# A survey of crystals of space group Cm that contain arsenic by calculated mean nearest-neighbour distance and band gap

Calculations with WC in SIESTA 5.4.2 supply the mean nearest-neighbour distance and band gap of the 10 crystals of space group Cm that contain arsenic gathered in the following table.

\begin{tabular}{lrr}
\hline
crystal & mean nearest-neighbour distance (Å) & band gap (eV) \\
\hline
Mg4In8Sb3As & 2.919 & 0.000 \\
MgIn2As & 2.771 & 0.000 \\
Ga5InSb3As3 & 2.549 & 0.000 \\
Ga2In2SbAsP2 & 2.495 & 0.000 \\
AlGa2As3 & 2.470 & 0.682 \\
Al5InAs5P & 2.454 & 1.431 \\
Al2Ga3InAs5P & 2.453 & 0.592 \\
AlGa4InAs5P & 2.453 & 0.455 \\
Al3Ga3As4P2 & 2.413 & 1.275 \\
B2SbAs & 2.135 & 0.658 \\
\hline
\end{tabular}

The 5 crystals that contain aluminium have a mean band gap of 0.887 eV, the others one of 0.132 eV. As a rule, the mean nearest-neighbour distance tends to be smaller where the band gap is larger. For Al5InAs5P, the band gap of 1.431 eV exceeds the 0.658 eV of B2SbAs, yet its mean nearest-neighbour distance is larger, 2.454 Å against 2.135 Å, contrary to the trend.